The table lists ionisation energy, band gap and electron affinity for 7 films that contain tellurium. I calculated all values with PBEsol+D3 in GPAW. I relaxed all crystal structures with r2SCAN before these calculations.

```
crystal            crystal structure    film  ionisation energy (eV)  band gap (eV)  electron affinity (eV)
Mg5Te3Se2(100)                  C2/m  13.7 Å                   5.207            1.2                    3.99
MgTe(10-10)                 wurtzite  15.8 Å                   5.824            2.4                    3.44
HgZnTe2(11-20)                   R3m  11.1 Å                   5.074            0.9                    4.18
ZnHgTeSe(11-20)                  R3m   6.4 Å                   5.284            1.2                    4.08
BeCd4Te3Se2(010)                  Cm   4.3 Å                   5.636            2.3                    3.30
MgCd2Te2Se(11-20)               P3m1   4.5 Å                   5.705            2.5                    3.23
Cs2TeCl6(111)                  Fm-3m  18.1 Å                   6.090            2.7                    3.42
```

A higher ionisation energy tends to go with a larger band gap, though not in every case. MgTe(10-10) and MgCd2Te2Se(11-20) go against this. MgTe(10-10) has the higher ionisation energy (5.824 eV against 5.705 eV), yet its band gap is smaller: 2.4 eV against 2.5 eV. The ionisation energy ranges from 5.074 eV for HgZnTe2(11-20) to 6.090 eV for Cs2TeCl6(111).